Notes on volume per atom and density of crystals that contain antimony

I used the unnamed code with r2SCAN+D3(BJ) to calculate the volume per atom and density of the 15 crystals that contain antimony in this table. The mean atomic mass needs no calculation beyond the formula itself.

```json
[
  {"crystal": "Sb2PI", "structure": "P3m1", "volume per atom (Å³)": 28.47, "density (g/cm³)": 5.85, "mean atomic mass (u)": 100},
  {"crystal": "Sb2As2Te3S3", "structure": "C2/m", "volume per atom (Å³)": 26.60, "density (g/cm³)": 5.45, "mean atomic mass (u)": 87},
  {"crystal": "Hg3BiSbS2Cl8", "structure": "Cm", "volume per atom (Å³)": 26.61, "density (g/cm³)": 5.33, "mean atomic mass (u)": 85},
  {"crystal": "InSb", "structure": "zinc blende", "volume per atom (Å³)": 34.65, "density (g/cm³)": 5.67, "mean atomic mass (u)": 118},
  {"crystal": "YOs4Sb12", "structure": "Im-3", "volume per atom (Å³)": 23.71, "density (g/cm³)": 9.52, "mean atomic mass (u)": 136},
  {"crystal": "Ga2InSb3", "structure": "I-4m2", "volume per atom (Å³)": 30.40, "density (g/cm³)": 5.64, "mean atomic mass (u)": 103},
  {"crystal": "GaInSb2", "structure": "R3m", "volume per atom (Å³)": 31.52, "density (g/cm³)": 5.64, "mean atomic mass (u)": 107},
  {"crystal": "BiSb2AsS6", "structure": "Cm", "volume per atom (Å³)": 24.88, "density (g/cm³)": 4.80, "mean atomic mass (u)": 72},
  {"crystal": "Sb2As2Te3Se3", "structure": "C2/m", "volume per atom (Å³)": 27.87, "density (g/cm³)": 6.04, "mean atomic mass (u)": 101},
  {"crystal": "Sb2TeSe2", "structure": "R3m", "volume per atom (Å³)": 28.87, "density (g/cm³)": 6.09, "mean atomic mass (u)": 106},
  {"crystal": "Ca3Ag3SbP2", "structure": "P-62m", "volume per atom (Å³)": 21.11, "density (g/cm³)": 5.48, "mean atomic mass (u)": 70},
  {"crystal": "Ga2CdSb2", "structure": "Cmmm", "volume per atom (Å³)": 23.85, "density (g/cm³)": 6.90, "mean atomic mass (u)": 99},
  {"crystal": "AlBSbN", "structure": "P-6m2", "volume per atom (Å³)": 19.89, "density (g/cm³)": 3.62, "mean atomic mass (u)": 43},
  {"crystal": "Sb2S3", "structure": "C2/m", "volume per atom (Å³)": 25.53, "density (g/cm³)": 4.42, "mean atomic mass (u)": 68},
  {"crystal": "LiSbO3", "structure": "R-3", "volume per atom (Å³)": 11.08, "density (g/cm³)": 5.30, "mean atomic mass (u)": 35}
]
```

The volume per atom ranges from 11.08 Å³ for LiSbO3 to 34.65 Å³ for InSb. As a rule in this table, a higher mean atomic mass goes together with a larger volume per atom. I note YOs4Sb12 against Sb2PI as an exception: the mean atomic mass is 136 u vs. 100 u, so the mean atomic mass of YOs4Sb12 is higher, while its volume per atom, 23.71 Å³, is smaller than the 28.47 Å³ I get for Sb2PI. The 3 crystals that contain indium have a mean volume per atom of 32.19 Å³, the others one of 24.04 Å³.